A table of band gap and effective electron mass for crystals of three elements

Here we look at 7 crystals of three elements. Their band gap and effective electron mass, as listed below, are results of calculations with PBE+rVV10L, performed in VASP 6.6.1. These calculations start from crystal structures that had been relaxed with rev-vdW-DF2. The column of mean atomic masses requires no calculation of this kind, since it is determined by the formula alone.

| crystal | band gap (eV) | electron mass (mₑ) | mean atomic mass (u) |
|---|---|---|---|
| PdBrCl (P2/c) | 0.431 | 0.69 | 73.92 |
| PdBrCl (Cc) | 0.587 | 0.66 | 73.92 |
| ZrHf2S6 (P-3m1) | 0.824 | 0.62 | 71.17 |
| ZrSn2S6 (P-3m1) | 0.945 | 0.61 | 57.89 |
| SnPbCl4 (P2/m) | 2.187 | 0.54 | 77.95 |
| SnPbBr4 (P2/m) | 1.942 | 0.39 | 107.59 |
| SnPbI4 (P2/m) | 1.869 | 0.31 | 138.92 |

In most cases, a crystal whose band gap is larger has an effective electron mass that is smaller. The trend does not hold for SnPbCl4 and SnPbI4. Although the band gap of SnPbCl4 is larger (2.187 eV compared with 1.869 eV), its effective electron mass of 0.54 mₑ is larger than the 0.31 mₑ of SnPbI4. Of the crystals in the table, 3 contain lead. Their mean effective electron mass is 0.41 mₑ, whereas the remaining crystals have a mean of 0.65 mₑ.